**Calculated bulk modulus and lattice parameter a for crystals of space group Pmmm that contain tungsten**

Here are 13 crystals of space group Pmmm that contain tungsten, and for each one we've got the bulk modulus and lattice parameter a, computed with PET-MAD-S 1.6 using UPET.

```
crystal     bulk modulus (GPa)  a (Å)
W3GeO8                  267.42   2.75
VWB4                    252.38   3.03
HfWO4                   248.10   3.05
HfTiW2O8                244.85   2.94
Ru3WO8                  243.89   3.08
Ta3AgPtW3               230.15   3.40
TaW2Mo                  203.11   3.19
TaVW2                   197.53   3.17
VWSi2                   197.29   3.19
Ti2NbRu4W               193.97   3.02
TiTaW2                  185.86   3.21
TaNbW2                  183.45   3.23
Ta2NbAl12W              132.79   3.83
```

The largest lattice parameter a in the table belongs to Ta2NbAl12W, at 3.83 Å, and the smallest to W3GeO8, at 2.75 Å. Crystals with a larger lattice parameter a mostly have a lower bulk modulus. It doesn't hold for Ta3AgPtW3 compared with Ti2NbRu4W. Its lattice parameter a is larger (3.40 Å against 3.02 Å), yet its bulk modulus, at 230.15 GPa, is higher than that of Ti2NbRu4W, at 193.97 GPa. If you only looked at lattice parameter a, you'd call VWB4 (3.03 Å) and Ti2NbRu4W (3.02 Å) alike. Their bulk modulus of 252.38 GPa and 193.97 GPa says otherwise.